The 9 crystals that contain bismuth in the table below are compared by their mean nearest-neighbour distances, which were computed with UPET at the PET-MAD-S 1.6 level. The mean atomic mass in the table is not a result of the calculations, since it follows directly from the chemical formula.

| crystal | structure | mean nearest-neighbour distance (Å) | mean atomic mass (u) |
|---|---|---|---|
| Cs2AgBiI6 | Fm-3m | 3.242 | 134.4 |
| Cs2NaBiI6 | Fm-3m | 3.328 | 125.9 |
| SnBi2Se4 | I-4m2 | 2.928 | 121.8 |
| Sc2TaBiN4 | P-6m2 | 2.240 | 67.0 |
| Ge2BiSb3Te8 | C222 | 2.999 | 124.3 |
| KZr2BiO6 | Fm-3m | 2.238 | 52.7 |
| Al2BiP | R3m | 2.478 | 73.5 |
| GaBiN2 | P3m1 | 2.060 | 76.7 |
| Au2SnBi | P-6m2 | 2.864 | 180.4 |

The mean nearest-neighbour distance ranges from 2.060 Å for GaBiN2, which has the smallest mean nearest-neighbour distance, up to 3.328 Å for Cs2NaBiI6, which has the largest mean nearest-neighbour distance. There is a tendency in the table for a larger mean nearest-neighbour distance to go together with a higher mean atomic mass, even if not every crystal fits it. Cs2NaBiI6 does not follow this trend, however: its mean nearest-neighbour distance is larger than that of Au2SnBi (3.328 Å against 2.864 Å), yet its mean atomic mass, 125.9 u, is lower than the 180.4 u of Au2SnBi.